For 13 crystals that contain sodium, volume per atom and maximum zone-centre phonon frequency without LO shift were calculated with PBEsol in the unnamed plane-wave code and are tabulated below.

<table>
<tr><th>crystal</th><th>structure</th><th>volume per atom (Å³)</th><th>max. phonon at Γ, no LO shift (cm⁻¹)</th></tr>
<tr><td>Na2SiI5Br</td><td>I4mm</td><td>38.04</td><td>338</td></tr>
<tr><td>Na2PdI6</td><td>Fm-3m</td><td>35.42</td><td>214</td></tr>
<tr><td>BaNa2SiSe4</td><td>I-42m</td><td>27.34</td><td>402</td></tr>
<tr><td>Na3As</td><td>P6_3/mmc</td><td>24.69</td><td>211</td></tr>
<tr><td>KNaTa2S6</td><td>P4/mmm</td><td>22.05</td><td>440</td></tr>
<tr><td>NaScZn4P4</td><td>P2/m</td><td>17.32</td><td>337</td></tr>
<tr><td>RbNaBi2F8</td><td>P2/m</td><td>16.73</td><td>430</td></tr>
<tr><td>KNa2LiO2</td><td>I4mm</td><td>16.25</td><td>849</td></tr>
<tr><td>Na2La2Sn3O10</td><td>I4/mmm</td><td>13.97</td><td>791</td></tr>
<tr><td>NaVSO2</td><td>P4/mmm</td><td>13.02</td><td>461</td></tr>
<tr><td>Na4TiP2O9</td><td>Cmme</td><td>12.97</td><td>1157</td></tr>
<tr><td>NaNbO3</td><td>R-3</td><td>12.81</td><td>778</td></tr>
<tr><td>NaLiO2</td><td>P6_3/mmc</td><td>10.33</td><td>738</td></tr>
</table>

A larger volume per atom mostly goes with a lower maximum zone-centre phonon frequency without LO shift. This does not hold for Na2SiI5Br and Na3As. Although Na2SiI5Br has the larger volume per atom (38.04 Å³ against 24.69 Å³), its maximum zone-centre phonon frequency without LO shift of 338 cm⁻¹ is higher than the 211 cm⁻¹ of Na3As. Likewise, KNa2LiO2 has a larger volume per atom than NaLiO2 (16.25 Å³ versus 10.33 Å³) but a higher maximum zone-centre phonon frequency without LO shift (849 cm⁻¹ versus 738 cm⁻¹). The volume per atom of Na4TiP2O9 (12.97 Å³) is close to that of NaNbO3 (12.81 Å³), while the maximum zone-centre phonon frequencies without LO shift differ clearly (1157 cm⁻¹ and 778 cm⁻¹). The 6 crystals that contain oxygen have a mean maximum zone-centre phonon frequency without LO shift of 796 cm⁻¹, the others one of 339 cm⁻¹.